Below are the calculated formation energy, density of states near the Fermi level and degree of spin polarisation near the Fermi level of 10 crystals that contain palladium. All values were obtained with PBE in VASP.

| crystal | structure | formation energy (eV/atom) | DOS within 0.2 eV of the Fermi level (states/eV per atom) | degree of spin polarisation (%) |
|---|---|---|---|---|
| PdRu4Si | P-6m2 | 0.176 | 1.3 | 6 |
| PdMoSi | half-Heusler | 0.284 | 0.7 | 52 |
| NiPd3 | Cu3Au type | 0.028 | 1.8 | 55 |
| Fe2Ni2PdPt3 | Pmm2 | -0.163 | 0.9 | 56 |
| Fe3Pd3Pt2 | P-4m2 | -0.124 | 0.9 | 57 |
| Co3Ni2Pd5 | P3m1 | 0.074 | 1.4 | 68 |
| Ni3Pd2 | I4/mmm | 0.029 | 1.6 | 70 |
| Co3Ni2Pd2 | R3m | 0.077 | 1.3 | 73 |
| CoNi2Pd | R3m | 0.074 | 1.3 | 73 |
| Ni3Pd | Pmmn | 0.052 | 2.0 | 83 |

The highest formation energy in the table belongs to PdMoSi, at 0.284 eV/atom. The lowest formation energy belongs to Fe2Ni2PdPt3, at -0.163 eV/atom. Within this set, the formation energy does not follow the density of states near the Fermi level in any clear way.